Net spin moments per atom of crystals that contain selenium

For 6 crystals that contain selenium, the net spin moments per atom were calculated with PBE, using SIESTA 5.4.2. The results are gathered in the table below. The crystal structures were relaxed beforehand with rev-vdW-DF2, a different method from the one used for these values. The mean atomic mass in the table is not a result of the calculations. It follows directly from the formula.

```
crystal	structure	net moment per atom (μB)	mean atomic mass (u)
CrAgP2Se6	C2	0.300	69.56
VSnSe2S2	P3m1	0.176	65.29
VWSe2S2	P3m1	0.136	76.14
MnCuTeSe	Pmm2	0.010	81.26
VCuTeSe	Pmm2	0.000	80.26
FeCuTeSe	Pmm2	0.000	81.49
```

There is a tendency in the table for the mean atomic mass to be lower where the net spin moment per atom is larger. CrAgP2Se6 and VSnSe2S2 are one example that goes against this tendency. CrAgP2Se6 has the larger net spin moment per atom (0.300 μB against 0.176 μB), but its mean atomic mass is higher: 69.56 u against 65.29 u. The mean net spin moment per atom is 0.003 μB for the 3 crystals that contain tellurium, and 0.204 μB for those that do not. Whether all of these crystals can be made is a question that calculations of this kind leave open, and some of them exist only on paper.